**Point defects in crystals that contain hafnium: maximum gap near the Fermi level and maximum atomic spin moment**

Below are 8 point defects in crystals that contain hafnium. For each, the table gives maximum gap near the Fermi level and maximum atomic spin moment as calculated with TPSS in VASP. Geometries were not relaxed here. They were taken from a relaxation with PBEsol.

```
crystal    crystal structure                                                               defect  max. gap near the Fermi level (eV)  max. spin moment of an atom (μB)
HfSiO4                 F-43m                                            B-doped, cell of 24 atoms                                4.78                               0.2
ZrHfO4                    Pc                                         Zr vacancy, cell of 23 atoms                                3.91                               0.5
HfO2                I4_1/amd  Nb-doped, −0.5% biaxial strain in the (001) plane, cell of 30 atoms                                3.74                               0.7
ZrHfSi2O8              I-4m2                           Si vacancy (site 1 of 2), cell of 35 atoms                                3.66                               0.7
Ba2ZrHfO6             P4/mmm                                                                25% K                                3.54                               0.1
Hf3TiO8                I-42m                                     H interstitial, cell of 25 atoms                                3.36                               0.6
ZrHf3O8                 P2/m                           Hf vacancy (site 2 of 2), cell of 23 atoms                                2.96                               0.6
ZrHfSe4                I-4m2                                         Hf vacancy, cell of 29 atoms                                0.25                               0.0
```

B-doped HfSiO4 has the largest maximum gap near the Fermi level in the table, 4.78 eV. The Hf vacancy in ZrHfSe4 has the smallest maximum gap near the Fermi level, 0.25 eV. In this table, maximum atomic spin moment and maximum gap near the Fermi level show no clear relation.